For 9 selenium-doped crystals that contain oxygen, we calculated the substitution energy, change in volume per atom and maximum gap near the Fermi level with PBEsol, using the unnamed code. The results are collected in the following table.

```
crystal   crystal structure                      defect  substitution energy (eV)  change in volume (%)  max. gap near the Fermi level (eV)
YBi2BrO4             P4/mmm  Se-doped, cell of 32 atoms                     2.328                −1.326                                 0.9
V2O5                   Pmmn  Se-doped, cell of 28 atoms                     3.140                16.041                                 0.9
MgZn3O4                P3m1  Se-doped, cell of 32 atoms                     3.189                 4.546                                 0.3
CaV2O6                 C2/m  Se-doped, cell of 54 atoms                     3.271                −0.507                                 1.7
ZnWO4                  P2/c  Se-doped, cell of 24 atoms                     3.890                29.126                                 2.4
ZnO               rock salt  Se-doped, cell of 54 atoms                     4.044                 3.249                                 0.5
LiNbO3                  R-3  Se-doped, cell of 40 atoms                     4.314                 6.191                                 2.5
CaMoO4               I4_1/a  Se-doped, cell of 24 atoms                     4.456                 8.656                                 1.9
SiO2                   C2/c  Se-doped, cell of 24 atoms                     8.137                 2.958                                 3.8
```

Crystals with a larger maximum gap near the Fermi level mostly have a higher substitution energy as well. This does not hold for Se-doped YBi2BrO4 and Se-doped MgZn3O4. The maximum gap near the Fermi level of Se-doped YBi2BrO4 is larger (0.9 eV against 0.3 eV), but its substitution energy of 2.328 eV is lower than the 3.189 eV of Se-doped MgZn3O4.

Se-doped CaV2O6 and Se-doped ZnO form a further exception: Se-doped CaV2O6 has the larger maximum gap near the Fermi level of the two (1.7 eV against 0.5 eV), but its substitution energy is lower than that of Se-doped ZnO (3.271 eV against 4.044 eV). Se-doped SiO2 has the largest maximum gap near the Fermi level of all entries (3.8 eV), while Se-doped MgZn3O4 has the smallest (0.3 eV). Each defect is neutral, and its energy assumes that atoms are exchanged with the pure elements.